Films that contain selenium: surface energy and electron affinity

The table lists the surface energy and electron affinity of 20 films that contain selenium. All values were calculated with PBE in VASP.

\begin{tabular}{lrrrr}
\hline
crystal & crystal structure & film & surface energy (J/m²) & electron affinity (eV) \\
\hline
SnSe2(001) & Fd-3m & 11.1 Å & 0.215 & 5.4 \\
ZnHgSe2(11-20) & R3m & 8.5 Å & 0.150 & 4.6 \\
Zn2Cd3Se3S2(010) & Cm & 8.3 Å & 0.292 & 4.2 \\
Pb4SeS3(11-20) & R-3m & 10.7 Å & 0.428 & 4.2 \\
BeCd2Se2S(010) & Imm2 & 18.4 Å & 0.314 & 4.2 \\
InSb3Te4Se2(010) & Cm & 8.4 Å & 0.143 & 4.1 \\
Cd2TeSe(11-20) & P3m1 & 6.8 Å & 0.197 & 4.0 \\
GePbSe2(110) & P4/mmm & 9.0 Å & 0.148 & 3.9 \\
GeSn4Te4Se(11-20) & R3m & 4.4 Å & 0.156 & 3.8 \\
Zn4CdSeS4(11-20) & R3m & 5.9 Å & 0.320 & 3.8 \\
PbSe(001) & rock salt & 15.5 Å & 0.185 & 3.8 \\
KSbSe2(001) & P2/c & 6.3 Å & 0.106 & 3.8 \\
Zn5TeSe2S2(100) & I-4m2 & 6.1 Å & 0.337 & 3.7 \\
Zn2TeSe(11-20) & P3m1 & 8.4 Å & 0.180 & 3.7 \\
Mg3Te2Se(10-10) & P6\_3mc & 11.7 Å & 0.285 & 3.5 \\
Zn2CdSeS2(100) & Imm2 & 4.0 Å & 0.252 & 3.5 \\
SnPb4Se3S2(11-20) & R-3m & 8.6 Å & 0.228 & 3.5 \\
SnPb4Se5(11-20) & R-3m & 4.4 Å & 0.171 & 3.3 \\
SnPb4SeS4(100) & I4mm & 4.3 Å & 0.148 & 3.2 \\
Li2Se(110) & antifluorite & 8.5 Å & 0.423 & 2.1 \\
\hline
\end{tabular}

SnSe2(001) has the largest electron affinity in the table, 5.4 eV. Li2Se(110) has the smallest electron affinity, 2.1 eV. Knowing the electron affinity of a crystal here does not help predict its surface energy.